### Young's modulus and elastic constant C44 for a set of crystals of space group I-4m2

Here are the Young's modulus and elastic constant C44 for 8 crystals of space group I-4m2. All values were calculated with PBE, using GPAW.

| crystal | Young's modulus (GPa) | C44 (GPa) |
|---|---|---|
| AlIn2SbP2 | 74.1 | 34 |
| Ga2InSb3 | 62.2 | 31 |
| AlIn2N3 | 176.5 | 95 |
| SiGe | 131.8 | 65 |
| Zn2HgTe2Se | 50.3 | 26 |
| Be2HgTe2Se | 69.4 | 34 |
| Ti3Pt3SiGe2 | 164.3 | 83 |
| Si2Ge3Sn | 108.6 | 53 |

The lowest Young's modulus belongs to Zn2HgTe2Se, at 50.3 GPa. The highest belongs to AlIn2N3, at 176.5 GPa. On the whole, the Young's modulus tends to be higher where the elastic constant C44 is higher.